The volume per atom and formation energy listed here for 9 crystals of two elements are calculated values. We obtained them with PET-OMat-S in UPET 0.3.1. The mean atomic mass in the table is not a result of the calculations. It follows directly from the formula.

\begin{tabular}{lrrrr}
\hline
crystal & structure & volume per atom (Å³) & mean atomic mass (u) & formation energy (eV/atom) \\
\hline
SiC & I-4m2 & 10.8 & 20.05 & 0.392 \\
CrN & rock salt & 8.8 & 33.00 & -0.444 \\
NbMo & P2/m & 17.0 & 94.43 & -0.051 \\
Pt2Si3 & P6\_3/mmc & 16.3 & 94.88 & -0.537 \\
TlFe2 & Cmmm & 15.7 & 105.36 & 0.556 \\
CdAg2 & Immm & 18.9 & 109.38 & -0.059 \\
In3Pd5 & Pbam & 17.2 & 109.57 & -0.528 \\
LaPd3 & Cu3Au type & 18.9 & 114.54 & -0.808 \\
Ta2V & I4/mmm & 16.7 & 137.61 & 0.026 \\
\hline
\end{tabular}

As a rule, the volume per atom is larger where the mean atomic mass is higher. This is a tendency, not a strict law. Ta2V and CdAg2 go against this tendency. Ta2V has the higher mean atomic mass of the two (137.61 u against 109.38 u), yet its volume per atom (16.7 Å³) is smaller than that of CdAg2 (18.9 Å³). Compare TlFe2 with NbMo as well: TlFe2 has the higher mean atomic mass of the two, 105.36 u against 94.43 u, and still its volume per atom, 15.7 Å³, is smaller than the 17.0 Å³ found for NbMo.